# Calculated electron affinity, ionisation energy and band gap: films with (100) faces

The table below lists the electron affinity, ionisation energy and band gap of 8 films with (100) faces, calculated with PBE in CP2K. The crystal structures were relaxed beforehand with LDA, a different method from the one used for these calculations.

| crystal | crystal structure | film | electron affinity (eV) | ionisation energy (eV) | band gap (eV) |
|---|---|---|---|---|---|
| ZrTi3O8(100) | Cmmm | 9.7 Å | 5.635 | 7.2 | 1.60 |
| SrTiO3(100) | I4/mcm | 5.4 Å | 2.257 | 5.5 | 3.28 |
| CaMoS2Cl(100) | I-4m2 | 7.6 Å | 4.865 | 5.1 | 0.25 |
| Sc2SeS2(100) | I-4m2 | 3.8 Å | 4.479 | 6.0 | 1.47 |
| RbGaF4(100) | I-4m2 | 14.8 Å | 3.620 | 8.5 | 4.87 |
| HfTiO4(100) | P-42_1m | 4.7 Å | 4.143 | 7.9 | 3.76 |
| ZrO2(100) | Pca2_1 | 10.4 Å | 3.646 | 7.3 | 3.64 |
| ScIn3Te4(100) | I-42m | 12.4 Å | 4.540 | 4.9 | 0.40 |

The band gap ranges from 0.25 eV for CaMoS2Cl(100) to 4.87 eV for RbGaF4(100). As a tendency, a crystal with a higher ionisation energy also has a larger band gap. One exception is ZrTi3O8(100), whose ionisation energy of 7.2 eV is higher than the 5.5 eV of SrTiO3(100), whilst its band gap, 1.60 eV, is smaller than 3.28 eV. ZrTi3O8(100) and ZrO2(100) have nearly the same ionisation energy (7.2 eV and 7.3 eV), but their band gap differs clearly: 1.60 eV against 3.64 eV.